Consider the following 11 crystals with the half-Heusler structure. Their band gaps were calculated using the unnamed plane-wave code at the HSE06 level, and the results are given in the table. All geometries were taken from earlier relaxations with PBEsol. The mean atomic mass is not a result of the calculations. It follows directly from the chemical formula.

| crystal | band gap (eV) | mean atomic mass (u) |
|---|---|---|
| LiCuS | 2.404 | 34 |
| CeSO | 2.286 | 63 |
| CeSeO | 1.970 | 78 |
| TiPtGe | 1.651 | 105 |
| TiNiSi | 1.064 | 45 |
| YPtSb | 0.901 | 135 |
| TiNiSn | 0.628 | 75 |
| LuNiSb | 0.351 | 118 |
| GdNiSb | 0.344 | 113 |
| YPtBi | 0.000 | 164 |
| DyNiSb | 0.000 | 114 |

The band gap and the mean atomic mass broadly move in opposite directions: the crystals with a larger band gap are, for the most part, those with a lower mean atomic mass. This does not hold for every pair. Although the band gap of YPtSb (0.901 eV) is larger than that of GdNiSb (0.344 eV), the mean atomic mass of YPtSb is higher: 135 u against 113 u.